# Computed formation energy and volume per atom across crystals that contain lead

Calculated formation energy and volume per atom are given for 11 crystals that contain lead, using PBEsol as implemented in VASP. Mean atomic mass is derived from composition, not from the calculations.

| crystal | structure | formation energy (eV/atom) | mean atomic mass (u) | volume per atom (Å³) |
|---|---|---|---|---|
| AlGa3Si4Pb4H4 | P3m1 | 0.2286 | 74 | 17.9 |
| Sr3CaTi2Pb2O12 | P-4 | −2.5052 | 50 | 13.0 |
| Si8GePb3 | Cm | 0.3054 | 77 | 24.4 |
| SiSn2Pb | Cm | 0.2073 | 118 | 32.1 |
| LaPbB12 | P4/mmm | −0.1983 | 34 | 10.3 |
| Si3Ge4Pb | R3m | 0.1507 | 73 | 23.5 |
| Ga2PbO4 | Cc | −1.7317 | 59 | 15.1 |
| Zn2SnPbAs4 | Ama2 | −0.0536 | 95 | 25.7 |
| ZrCu2PbTe4 | Pm | −0.3683 | 117 | 26.6 |
| PbZrO3 | R3m | −2.5963 | 69 | 14.5 |
| Ca2SnPbO6 | P4/mmm | −1.8537 | 50 | 13.9 |

The largest volume per atom in the table belongs to SiSn2Pb (32.1 Å³), the smallest to LaPbB12 (10.3 Å³). The data show a tendency for volume per atom to be larger where mean atomic mass is higher.

Compared with Si3Ge4Pb, AlGa3Si4Pb4H4 has a higher mean atomic mass (74 u versus 73 u) and yet a smaller volume per atom (17.9 Å³ versus 23.5 Å³). On average, volume per atom is 14.1 Å³ for the 4 crystals that contain oxygen and 22.9 Å³ for the rest.